# Nitrogen interstitials compared by maximum shift of a host atom and defect formation energy

The table lists the maximum shift of a host atom and defect formation energy of 8 nitrogen interstitials, all calculated with r2SCAN in the unnamed plane-wave code.

| crystal | crystal structure | defect | max. shift of a host atom (Å) | defect formation energy (eV) |
|---|---|---|---|---|
| WMo7N8 | Pmm2 | N interstitial, cell of 33 atoms | 0.81 | 3.038 |
| HC2N3 | Cmc2_1 | N interstitial, cell of 49 atoms | 0.80 | 7.269 |
| PdPt3Si4 | Pm | N interstitial, cell of 33 atoms | 0.63 | 1.137 |
| Sc2GaIn2N5 | Cm | N interstitial, cell of 31 atoms | 0.57 | 2.887 |
| Al5GaAs3N3 | P3m1 | N interstitial, cell of 49 atoms | 0.33 | 2.689 |
| ZrN | rock salt | N interstitial, cell of 33 atoms | 0.33 | 6.575 |
| Y3Au4 | R-3 | N interstitial, cell of 29 atoms | 0.30 | -0.551 |
| TiW | P2_1/m | N interstitial, cell of 33 atoms | 0.29 | -2.853 |

At the top of the defect formation energy range stands the N interstitial in HC2N3 with 7.269 eV. At the bottom stands the N interstitial in TiW with -2.853 eV. In most pairs of crystals, the one with the higher defect formation energy also has the larger maximum shift of a host atom. Compare the N interstitial in ZrN and the N interstitial in PdPt3Si4: the defect formation energy is 6.575 eV for the N interstitial in ZrN and 1.137 eV for the N interstitial in PdPt3Si4, while the maximum shift of a host atom is 0.33 Å and 0.63 Å. Against the tendency, the maximum shift of a host atom of the N interstitial in ZrN is smaller. Averaged over the 5 crystals that contain nitrogen, the defect formation energy is 4.492 eV. The remaining crystals average -0.756 eV.